Survey of volume per atom, effective hole mass and effective electron mass in crystals of space group R3m

The table lists the volume per atom, effective hole mass and effective electron mass of 11 crystals of space group R3m, calculated with LDA in VASP 6.6.1.

```
crystal,volume per atom (Å³),hole mass (mₑ),electron mass (mₑ)
Ga3In2As3P2,23.18,0.1,0.031
AlGa4As5,22.18,0.1,0.042
Zn5Te4S,25.36,0.2,0.116
Al2In3AsP4,23.34,0.2,0.091
Si7Ge,20.07,0.2,0.264
B4Sb2AsP,14.98,0.2,0.318
Al3Ga2P5,19.96,0.3,0.337
Al5AsP4,20.60,0.4,0.318
InBN2,10.17,0.4,0.201
Al7AsP6,20.48,0.4,0.316
BaSrHf2O6,13.68,1.2,0.449
```

Where the effective electron mass is larger, the volume per atom is mostly smaller. Al5AsP4 and InBN2 depart from this. Al5AsP4 has the larger effective electron mass (0.318 mₑ against 0.201 mₑ), yet its volume per atom is larger (20.60 Å³ against 10.17 Å³).

Zn5Te4S and Ga3In2As3P2 form a further exception. Although Zn5Te4S has a larger effective electron mass (0.116 mₑ, compared with 0.031 mₑ for Ga3In2As3P2), its volume per atom is larger: 25.36 Å³, compared with 23.18 Å³. At the two ends of the range in volume per atom stand Zn5Te4S, with 25.36 Å³, and InBN2, with 10.17 Å³. These calculations leave open whether every crystal listed can be made. Some are known only on paper.